Using MACE 0.3.16 with MACE-MPA-0, the mean nearest-neighbour distance and surface energy were calculated for 16 films that contain phosphorus. The table shows the results.

| crystal | crystal structure | film | mean nearest-neighbour distance (Å) | surface energy (J/m²) |
|---|---|---|---|---|
| NiAsP(010) | Pca2_1 | 16.7 Å | 2.2782 | 0.6 |
| Ga2AsP(11-20) | R3m | 9.8 Å | 2.3826 | 0.6 |
| GaAlP2(11-20) | P3m1 | 5.8 Å | 2.3300 | 0.7 |
| La3PTe2(110) | I4/mmm | 9.5 Å | 2.9805 | 0.4 |
| MnRuP2(010) | Pmc2_1 | 6.1 Å | 2.2458 | 2.2 |
| AlIn2Sb2P(010) | Imm2 | 4.4 Å | 2.6103 | 0.4 |
| GaIn4As4P(100) | I-4m2 | 8.4 Å | 2.5739 | 0.5 |
| NbP(110) | I4_1md | 7.0 Å | 2.4526 | 1.9 |
| Al3AsP2(11-20) | P3m1 | 7.8 Å | 2.3510 | 0.7 |
| CuPSe(001) | Pnma | 10.7 Å | 2.2198 | 0.8 |
| AlGa2P3(11-20) | P3m1 | 3.9 Å | 2.3123 | 0.7 |
| Co2W2BP(010) | Pmn2_1 | 5.8 Å | 2.2124 | 2.6 |
| Mn2CoNiP2(100) | Pmn2_1 | 3.4 Å | 2.2725 | 1.8 |
| SrCa2BiP(110) | P4/mmm | 12.3 Å | 2.9103 | 0.4 |
| WP(11-20) | WC type | 9.6 Å | 2.4275 | 2.2 |
| KMnP(100) | P4/nmm | 9.5 Å | 2.5772 | 0.6 |

In most cases, a crystal with a larger mean nearest-neighbour distance has a lower surface energy. Against this tendency, NbP(110) has a larger mean nearest-neighbour distance than NiAsP(010) (2.4526 Å against 2.2782 Å) and still a higher surface energy (1.9 J/m² against 0.6 J/m²).

Similar mean nearest-neighbour distance does not mean similar surface energy. For MnRuP2(010) and CuPSe(001) the mean nearest-neighbour distance is 2.2458 Å and 2.2198 Å, the surface energy 2.2 J/m² and 0.8 J/m². For the mean nearest-neighbour distance, the extremes are La3PTe2(110) at 2.9805 Å and Co2W2BP(010) at 2.2124 Å.